The table lists the density, density of states near the Fermi level and volume per atom of 12 crystals of space group Imm2, calculated with LDA in CP2K. The mean atomic mass is not a calculated result but follows from the formula.

\begin{tabular}{lrrrr}
\hline
crystal & density (g/cm³) & DOS within 0.2 eV of the Fermi level (states/eV per atom) & mean atomic mass (u) & volume per atom (Å³) \\
\hline
GeSn & 5.8 & 0.1 & 95.7 & 27.27 \\
Si3Ge3Sn4 & 5.1 & 0.0 & 77.7 & 25.20 \\
Si2GeSn2 & 4.9 & 0.0 & 73.2 & 24.86 \\
MgCd2Sn2S5 & 5.2 & 0.1 & 64.7 & 20.55 \\
Si3Sn2 & 4.4 & 0.1 & 64.3 & 24.40 \\
Ge3C2 & 6.0 & 0.1 & 48.4 & 13.40 \\
VCrP2 & 5.6 & 0.6 & 41.2 & 12.12 \\
Si2SnC3 & 4.3 & 0.3 & 35.2 & 13.67 \\
Si5Ge2C3 & 4.1 & 0.1 & 32.2 & 13.04 \\
Mg2Cu3O5 & 4.7 & 0.7 & 31.9 & 11.20 \\
AlB3As2N2 & 3.4 & 0.0 & 29.7 & 14.54 \\
ScB3N4 & 2.8 & 0.2 & 16.7 & 9.89 \\
\hline
\end{tabular}

- A higher mean atomic mass tends to go with a higher density.
- Against this tendency, Si3Ge3Sn4 has a higher mean atomic mass than Ge3C2 (77.7 u against 48.4 u) and yet a lower density (5.1 g/cm³ against 6.0 g/cm³).
- Si3Ge3Sn4 has heavier atoms than Ge3C2 and is still less dense. Each atom of Si3Ge3Sn4 occupies 25.20 Å³, each atom of Ge3C2 only 13.40 Å³, and this difference in volume decides the density.
- The mean density is 5.2 g/cm³ among the 5 crystals that contain germanium and 4.3 g/cm³ among the rest.
- Ge3C2 has the highest density, 6.0 g/cm³, and ScB3N4 the lowest, 2.8 g/cm³.